Listed here are 10 crystals that contain gallium with their band gap and formation energy, as calculated with PBEsol in Quantum ESPRESSO 7.5. Unlike the other columns, the mean atomic mass comes from the formula and not from any calculation.

```
crystal            band gap (eV)  mean atomic mass (u)  formation energy (eV/atom)
GaIn2Bi3 (C222)            0.000                154.38                        0.02
Ga2InSb3 (R3)              0.000                103.26                       -0.08
Al4Ga2Sb5As (Cm)           0.460                 77.59                       -0.15
NbGaPb2O6 (Amm2)           2.025                 67.30                       -1.91
GaInAsP3 (P3m1)            0.000                 58.73                       -0.04
GaInAg2O4 (P-3m1)          0.386                 58.03                       -1.13
Al2Ga3InP6 (Cm)            1.427                 46.98                       -0.42
Ga3PN2 (P6_3mc)            0.000                 44.69                       -0.31
AlGaCu2O4 (P2/m)           1.435                 35.97                       -1.74
VGaO4 (Cmcm)               3.111                 30.78                       -2.19
```

Where one crystal has a higher formation energy than another, its band gap is usually smaller. Al4Ga2Sb5As has a higher formation energy than GaInAg2O4 (-0.15 eV/atom against -1.13 eV/atom), yet its band gap is larger: 0.460 eV against 0.386 eV.

PBEsol usually gives band gaps below the measured ones.